Results for point defects in crystals that contain arsenic: substitution energy, change in volume per atom and distance to the site's neighbours

This table holds calculated values of substitution energy, change in volume per atom and distance to the site's neighbours for 12 point defects in crystals that contain arsenic. The calculations used MACE-MPA-0 and were run in MACE 0.3.16.

| crystal | crystal structure | defect | substitution energy (eV) | change in volume (%) | mean distance to neighbours (Å) |
|---|---|---|---|---|---|
| CuAsS | Pnma | Ni-doped, cell of 24 atoms | 0.126 | −1.0 | 2.235 |
| NbAs | I4_1md | W-doped, cell of 36 atoms | 1.534 | −0.4 | 2.595 |
| Ga2AgAsSe2 | I-4m2 | Sn-doped, cell of 30 atoms | 0.634 | 1.4 | 2.651 |
| Ga2In4As5P | P3m1 | S-doped, cell of 36 atoms | −0.325 | −0.6 | 2.656 |
| Al5GaAs6 | Cm | Si-doped, cell of 36 atoms | 1.587 | 0.3 | 2.452 |
| Ga3AsP2 | P3m1 | Sn-doped, cell of 24 atoms | 1.056 | 2.0 | 2.549 |
| In2AsN | R3m | O-doped, −2% biaxial strain in the (0001) plane, cell of 28 atoms | −2.740 | 0.2 | 2.399 |
| AlIn5As4P2 | Pmm2 | Zn-doped, cell of 24 atoms | 0.117 | −1.5 | 2.494 |
| In2AsP | C222 | S-doped, +1% biaxial strain in the (110) plane, cell of 32 atoms | −0.244 | −0.6 | 2.678 |
| CdAs2 | I4_122 | Zn-doped, cell of 24 atoms | 0.069 | −1.6 | 2.632 |
| RbSn2AsBr2 | P-6m2 | Se-doped, cell of 24 atoms | 0.811 | −0.2 | 3.271 |
| LaNi2As2 | P4/nmm | Zn-doped, cell of 30 atoms | 0.546 | 1.1 | 2.560 |

Sorting the crystals by distance to the site's neighbours gives no recognizable pattern in the substitution energy. Of all entries, Se-doped RbSn2AsBr2 has the largest distance to the site's neighbours, 3.271 Å, and Ni-doped CuAsS the smallest, 2.235 Å.

The pure elements serve as the source and sink of atoms for the defect energies, and the defects carry no charge.